### Crystals of two elements: density and mean nearest-neighbour distance

We calculated the density and mean nearest-neighbour distance of 12 crystals of two elements with PW91. The calculations were run in ABINIT. The results are in the table. The mean atomic mass is not a calculated result. It follows from the formula.

\begin{tabular}{lrrrr}
\hline
crystal & structure & mean atomic mass (u) & density (g/cm³) & mean nearest-neighbour distance (Å) \\
\hline
BaSe & rock salt & 108.2 & 4.9 & 3.32 \\
BN & wurtzite & 12.4 & 3.5 & 1.57 \\
Si3Sn5 & P-43m & 84.7 & 4.7 & 2.67 \\
GeSe & rock salt & 75.8 & 5.5 & 2.83 \\
WSi2 & P6\_222 & 80.0 & 9.7 & 2.58 \\
SiGe & zinc blende & 50.4 & 3.8 & 2.42 \\
AgMo & Cmmm & 101.9 & 10.2 & 2.66 \\
SiO2 & P3\_221 & 20.0 & 2.5 & 1.62 \\
SiO2 & P4\_12\_12 & 20.0 & 2.1 & 1.62 \\
Ta2C & CdI2 type & 124.6 & 14.8 & 2.20 \\
SrAu2 & P6/mmm & 160.5 & 10.2 & 2.98 \\
ZrOs & CsCl type & 140.7 & 13.2 & 2.84 \\
\hline
\end{tabular}

In the table, the mean nearest-neighbour distance ranges from 1.57 Å for BN to 3.32 Å for BaSe. So BaSe has the largest mean nearest-neighbour distance and BN the smallest mean nearest-neighbour distance. In most cases, a larger mean nearest-neighbour distance goes with a higher mean atomic mass. There may be exceptions. GeSe and Ta2C go against this trend. The mean nearest-neighbour distance of GeSe is larger (2.83 Å against 2.20 Å). But its mean atomic mass is lower (75.8 u against 124.6 u). The mean nearest-neighbour distance of GeSe (2.83 Å) is close to that of ZrOs (2.84 Å). The mean atomic mass is not close, though. It is 75.8 u for GeSe and 140.7 u for ZrOs.